Results for sulfur vacancies: gap between filled and empty levels and outward shift of the neighbours

The table covers 17 sulfur vacancies. Its columns give the gap between filled and empty levels and outward shift of the neighbours. Every value comes from a calculation with r2SCAN in VASP.

| crystal | crystal structure | defect | gap between filled and empty levels (eV) | mean outward shift of neighbours (Å) |
|---|---|---|---|---|
| Hf2Sn2SeS7 | Cm | S vacancy (site 4 of 5), cell of 23 atoms | 0.00 | 0.2 |
| Rb4TeS | R-3m | S vacancy, cell of 23 atoms | 0.65 | 0.2 |
| Mg2Pb2Se3S | Cm | S vacancy (next to 3 Mg and 3 Pb), cell of 31 atoms | 0.66 | 0.1 |
| Cd8SeS7 | Cmmm | S vacancy (site 2 of 3), cell of 31 atoms | 0.00 | 0.1 |
| TiSn3S8 | R-3m | S vacancy (next to 3 Sn), cell of 23 atoms | 0.41 | 0.1 |
| ZrSiS | P4/nmm | S vacancy, cell of 23 atoms | 0.00 | 0.0 |
| PbSnS2 | Pmmm | S vacancy (next to 6 Sn), cell of 23 atoms | 0.00 | -0.1 |
| CdBiS2Br | C2/m | S vacancy (4-fold site), cell of 29 atoms | 1.30 | -0.1 |
| BiSb3Te3S3 | – | S vacancy (next to 2 Bi and 1 Sb), sheet, cell of 19 atoms | 0.74 | -0.1 |
| MgSc2S4 | spinel | S vacancy, cell of 27 atoms | 0.43 | -0.1 |
| CdZnS2 | P-4m2 | S vacancy, cell of 31 atoms | 2.04 | -0.1 |
| KCSN | Pbcm | S vacancy, cell of 31 atoms | 4.58 | -0.2 |
| Cd4Se3S | P3m1 | S vacancy, cell of 31 atoms | 1.48 | -0.2 |
| PdS2 | – | S vacancy, sheet, cell of 23 atoms | 0.75 | -0.2 |
| ZnCd3S4 | P-43m | S vacancy, cell of 31 atoms | 2.25 | -0.3 |
| SiS2 | I-42d | S vacancy, cell of 23 atoms | 3.11 | -0.3 |
| Cd3Se2S | P3m1 | S vacancy (site 1 of 2), cell of 35 atoms | 1.28 | -0.3 |

Where the gap between filled and empty levels is larger, the outward shift of the neighbours is mostly smaller. Check the S vacancy in Mg2Pb2Se3S and the S vacancy in PbSnS2 for yourself. The S vacancy in Mg2Pb2Se3S has the larger gap between filled and empty levels (0.66 eV, against 0.00 eV for the S vacancy in PbSnS2), yet its outward shift of the neighbours (0.1 Å) is larger than that of the S vacancy in PbSnS2 (-0.1 Å). Averaged over the 3 crystals that contain tin, the gap between filled and empty levels is 0.14 eV. Averaged over the others, it is 1.38 eV.